## Computed maximum atomic spin moment, formation energy and volume per atom of crystals that contain gallium

Here we have 9 crystals that contain gallium, and the table gives their maximum atomic spin moment, formation energy and volume per atom as we calculate them with PBE in VASP 6.6.1. One column is not a calculated result: the mean atomic mass, which we read off the formula.

```
crystal              mean atomic mass (u)  max. spin moment of an atom (μB)  formation energy (eV/atom)  volume per atom (Å³)
Mn2Ga2Rh3As (Pbam)                   79.1                              3.12                       -0.36                  14.1
YMn16Ga12 (I-43m)                    62.2                              3.10                        0.04                  14.7
Mn7Ga13Ni6 (R-3m)                    63.2                              2.79                       -0.18                  13.6
NbGaFe (Pnma)                        72.8                              2.05                       -0.21                  14.9
Nb3GaFe8 (P3m1)                      66.3                              1.53                       -0.14                  12.9
Cr4GaB2C (P6_3/mmc)                  38.9                              0.00                       -0.04                  10.1
Hf2Ga8Ni (P4/mmm)                    88.5                              0.00                       -0.34                  16.7
V9CrGa4Fe2 (Pm)                      56.3                              0.00                       -0.19                  13.0
YGa4Ni (Cmcm)                        71.1                              0.00                       -0.54                  17.3
```

We get a mean maximum atomic spin moment of 3.00 μB for the 3 crystals that contain manganese and 0.60 μB for all the others. Mean atomic mass goes up and down with no clear relation to maximum atomic spin moment in these crystals.

PBE tends to overestimate volumes a little, and that pushes the densities slightly below measured values.